### Results for sheets that contain selenium: minimum direct gap and ionisation energy

Here you will find 16 sheets that contain selenium together with their minimum direct gap and ionisation energy. Every value comes from a PBE calculation run in GPAW 26.7.0. The geometries going into these calculations come from a prior relaxation with PBE+D3(BJ).

| crystal | form | minimum direct gap (eV) | ionisation energy (eV) |
|---|---|---|---|
| BiSbTeSe2 | 3 layers | 0.477 | 5.242 |
| HfPt3Se8 | 2 layers | 0.539 | 5.020 |
| TiSeS | single layer | 0.857 | 6.159 |
| Sb2Se3 | single layer | 0.895 | 4.965 |
| SnSe2 | 3 layers | 0.981 | 5.695 |
| ZrSe2 | single layer | 1.056 | 6.243 |
| ZrSeS | single layer | 1.091 | 5.725 |
| InSe | 2 layers | 1.161 | 5.425 |
| Bi2Te2Se | single layer | 1.228 | 5.351 |
| W2TeSe3 | 2 layers | 1.275 | 4.443 |
| HfSe2 | 5 layers | 1.292 | 5.410 |
| PtSnSe4 | single layer | 1.342 | 5.392 |
| Sc2CdSe4 | parallel, Se over Sc | 1.421 | 5.438 |
| W2Se3S | 2 layers | 1.453 | 4.710 |
| MoSe2 | parallel, Se over Se | 1.502 | 5.275 |
| Ga3InSe2S2 | single layer | 2.052 | 5.771 |

Among the crystals in the table, Ga3InSe2S2 has the largest minimum direct gap at 2.052 eV, and BiSbTeSe2 has the smallest at 0.477 eV. In this table, minimum direct gap and ionisation energy do not appear to be related in any clear way.